Point defects in crystals that contain molybdenum: change in volume per atom and maximum gap near the Fermi level

The table below gives calculated values of the change in volume per atom and maximum gap near the Fermi level for 10 point defects in crystals that contain molybdenum. All calculations used GFN1-xTB as implemented in tblite 0.8.0.

```
crystal    crystal structure                                           defect  change in volume (%)  max. gap near the Fermi level (eV)
WMo3S8                  Pmm2                        N-doped, cell of 24 atoms                -1.286                                0.25
WMoSe3S                   Cm                       Sb-doped, cell of 24 atoms                -1.771                                0.72
WMo2S6                    Cm                        V-doped, cell of 27 atoms                -2.212                                0.67
Mo2SeS3                   Cm                                           25% Ta                -3.446                                0.91
WMoSeS3                 P3m1                       Nb-doped, cell of 24 atoms                -0.698                                1.05
WMo3TeSe7                 Cm                       As-doped, cell of 24 atoms                -3.330                                0.40
WMo3Se6S2                 Cm                       Cr-doped, cell of 24 atoms                -2.930                                0.49
MoSeS                  P-3m1  12.5% N, −3% biaxial strain in the (0001) plane                -0.324                                0.43
WMo3Se4S4                 Cm                                          16.7% V                -2.799                                0.39
Mo3Se4                   R-3                                         6.25% Te                 0.317                                0.33
```

Of all entries, Nb-doped WMoSeS3 has the largest maximum gap near the Fermi level (1.05 eV) and N-doped WMo3S8 the smallest (0.25 eV). Within this set, the change in volume per atom shows no evident dependence on the maximum gap near the Fermi level.